### Net spin moment per atom, lattice parameter a and degree of spin polarisation near the Fermi level of crystals of space group P4mm

The values below are calculated with rev-vdW-DF2 in VASP 6.6.1 and cover the net spin moment per atom, lattice parameter a and degree of spin polarisation near the Fermi level of 8 crystals of space group P4mm.

\begin{tabular}{lrrr}
\hline
crystal & net moment per atom (μB) & a (Å) & degree of spin polarisation (\%) \\
\hline
CoRuSb2O6 & 0.33 & 3.747 & 39.46 \\
Sc2CoIrO6 & 0.04 & 3.739 & 6.74 \\
Cr2GePbO6 & 0.40 & 3.701 & 100.00 \\
Fe3Ni3Pt2 & 1.38 & 3.648 & 45.98 \\
Mn2TeSe & 0.72 & 3.629 & 44.29 \\
Ni2Ru2SiGe & 0.24 & 3.528 & 21.90 \\
Fe2PBr & 1.09 & 3.489 & 23.72 \\
InFePI & 0.37 & 3.087 & 20.29 \\
\hline
\end{tabular}

Of all crystals listed, Fe3Ni3Pt2 shows the largest net spin moment per atom, at 1.38 μB, while Sc2CoIrO6 shows the smallest, at 0.04 μB. A larger net spin moment per atom largely goes together with a higher degree of spin polarisation near the Fermi level, though not for every pair of crystals. Compared with Cr2GePbO6, Fe2PBr has a larger net spin moment per atom (1.09 μB against 0.40 μB) but a lower degree of spin polarisation near the Fermi level (23.72 % against 100.00 %), contrary to the trend. Separating the 3 crystals that contain iron from the rest gives mean values of net spin moment per atom of 0.95 μB and 0.35 μB, respectively.